This table gives calculated values of the band gap and formation energy for 8 crystals of space group R3m that contain selenium. All values come from PBEsol calculations run in the unnamed plane-wave code. As a rule, PBEsol gives band gaps smaller than those found in measurements.

```json
[
  {"crystal": "Tl3SbSe3", "band gap (eV)": 0.830, "formation energy (eV/atom)": -0.299},
  {"crystal": "Tl3BiSe3", "band gap (eV)": 0.660, "formation energy (eV/atom)": -0.305},
  {"crystal": "Sc4TeSeC2", "band gap (eV)": 0.375, "formation energy (eV/atom)": -0.547},
  {"crystal": "Tl3AsSe3", "band gap (eV)": 0.290, "formation energy (eV/atom)": -0.262},
  {"crystal": "Mg5Zn3Se8", "band gap (eV)": 0.175, "formation energy (eV/atom)": -0.928},
  {"crystal": "Cd2TeSe", "band gap (eV)": 0.151, "formation energy (eV/atom)": -0.458},
  {"crystal": "ZrSnSe3", "band gap (eV)": 0.000, "formation energy (eV/atom)": -0.794},
  {"crystal": "Mn2TeSe", "band gap (eV)": 0.000, "formation energy (eV/atom)": 0.014}
]
```

In this table, the formation energy and the band gap show no clear relation. Look at the series Tl3AsSe3 0.290 eV, Tl3SbSe3 0.830 eV, Tl3BiSe3 0.660 eV. One element goes down its group, and the band gap does not change in one direction only.